# Results for crystals of space group Pm: bulk modulus, minimum optical phonon frequency and Young's modulus

Listed below are 13 crystals of space group Pm together with their bulk modulus, minimum optical phonon frequency and Young's modulus, as calculated with PET-MAD-S 1.6 using UPET.

```
crystal      bulk modulus (GPa)  min. optical phonon at Γ (cm⁻¹)  Young's modulus (GPa)
Si5C7                       221                           155.14                 443.93
Ti3VSi4                     148                           170.04                 247.70
ZrVSiGe                     139                           118.25                 197.03
ZrHfSiGe                    129                            98.93                 191.55
AlAuRu3B7                   126                            54.17                 142.20
Zr2TiPdSi4                  105                            78.32                 138.48
Ti2PtIrSi4                  147                            40.44                 118.42
MgPt3N3F3                   100                            53.10                  95.02
Cu3Ag2PdSn2                 106                            54.51                  78.09
Zn3CdSeS3                    67                            49.57                  69.83
In8Sb3As5                    50                            35.49                  58.11
Cu2AgAu3Sn2                  93                            31.02                  44.91
Li2SeC2SN2                   16                            51.10                  14.35
```

- With 221 GPa, the bulk modulus of Si5C7 is the highest in the table. That of Li2SeC2SN2, 16 GPa, is the lowest.
- For most pairs of crystals, the one with the higher bulk modulus also has the higher Young's modulus.
- Ti2PtIrSi4 and ZrHfSiGe run against this tendency. Ti2PtIrSi4 has the higher bulk modulus of the two (147 GPa and 129 GPa), while its Young's modulus is lower (118.42 GPa and 191.55 GPa).
- A mean bulk modulus of 148 GPa is found for the 6 crystals that contain silicon, compared with 80 GPa for the rest.

These calculations leave open whether every crystal listed can be made, and several exist only on paper.